Young's modulus and volume per atom across a set of crystals that contain oxygen

Calculated with PBEsol in VASP, the Young's modulus and volume per atom of 18 crystals that contain oxygen are collected in the table below.

```
crystal	structure	Young's modulus (GPa)	volume per atom (Å³)
La2ZrPbO6	R-3	115.9	16.120
InPO4	P3_121	26.0	14.041
BaSr3Sb2O	I4mm	63.8	31.079
KCuO	I4/mmm	38.6	19.358
Ca2MgSO6	Fm-3m	254.4	9.835
BSbO4	I-4	51.7	13.186
BaTaNO2	P4/mmm	327.5	13.738
TiZnO3	R-3	162.1	10.263
LuInO3	R-3c	138.2	13.771
MgZn2CdO4	Amm2	75.1	13.462
CeSnO4	R-3m	175.7	12.149
NbTlO4	Cmmm	142.9	13.164
NbInPb2O6	Amm2	87.6	14.336
Mg5ZnO6	P4/mmm	281.6	9.406
ZnSnO3	R-3	126.6	11.454
GaInAg2O4	P2/m	106.8	13.246
NaSbO2	C2/c	58.8	15.105
SrTi2SnO6	P4/mmm	263.5	11.857
```

Taken over the whole table, a lower Young's modulus is mostly found together with a larger volume per atom. The tendency does not hold for BaTaNO2 and ZnSnO3. Of the two, BaTaNO2 has the larger volume per atom (13.738 Å³ against 11.454 Å³), while its Young's modulus is higher: 327.5 GPa against 126.6 GPa. BaTaNO2 and LuInO3 have nearly the same volume per atom (13.738 Å³ and 13.771 Å³) but clearly different Young's moduli: 327.5 GPa and 138.2 GPa. At 327.5 GPa, the Young's modulus of BaTaNO2 is the highest in the set. That of InPO4, 26.0 GPa, is the lowest. On average, the Young's modulus is 58.1 GPa for the 3 crystals that contain antimony and 154.8 GPa for the rest.